### Debye temperature, elastic constant C44 and elastic constant C12 for crystals that contain cadmium

I computed Debye temperature, elastic constant C44 and elastic constant C12 for 13 crystals that contain cadmium with r2SCAN, using the unnamed code. The results are in the table.

| crystal | structure | elastic Debye temperature (K) | C44 (GPa) | C12 (GPa) |
|---|---|---|---|---|
| CdTe | zinc blende | 161.0 | 19.8 | 34.71 |
| ZnCdHgTe3 | P3m1 | 166.0 | 14.3 | 31.05 |
| CdTe | P3_221 | 179.2 | 19.4 | 29.28 |
| CdTe | rock salt | 194.3 | 19.4 | 35.21 |
| CdO | zinc blende | 206.4 | 28.8 | 103.96 |
| MgCd5Se3S3 | P3m1 | 208.6 | 14.1 | 44.06 |
| CdS | wurtzite | 215.9 | 14.7 | 51.90 |
| LaCd2Ge2 | P-3m1 | 217.8 | 17.7 | 41.25 |
| CdSnAs2 | I-42d | 233.5 | 34.9 | 43.81 |
| Zn2CdHgS4 | P3m1 | 245.6 | 19.1 | 50.50 |
| YCd4BiO4 | P4/mmm | 248.2 | 31.1 | 87.06 |
| MgCdS2 | P-3m1 | 327.4 | 18.4 | 59.66 |
| CdRe3Ge2 | P6/mmm | 333.1 | 60.8 | 156.05 |

- The Debye temperature ranges from 161.0 K for CdTe (zinc blende) to 333.1 K for CdRe3Ge2.
- The Debye temperature and the elastic constant C12 tend to rise together in this table.
- One exception: CdSnAs2 has a higher Debye temperature than CdO, 233.5 K against 206.4 K, but its elastic constant C12 is lower, 43.81 GPa against 103.96 GPa.
- I also find CdTe (P3_221) and CdTe (zinc blende) out of line. With 179.2 K for CdTe (P3_221) and 161.0 K for CdTe (zinc blende), CdTe (P3_221) has the higher Debye temperature. Its elastic constant C12, 29.28 GPa, is still lower than that of CdTe (zinc blende), 34.71 GPa.
- CdO and MgCd5Se3S3 have nearly the same Debye temperature, 206.4 K and 208.6 K, but clearly different elastic constants C12: 103.96 GPa and 44.06 GPa.
- 4 crystals contain tellurium. Their Debye temperature averages 175.1 K, against 248.5 K for the remaining ones.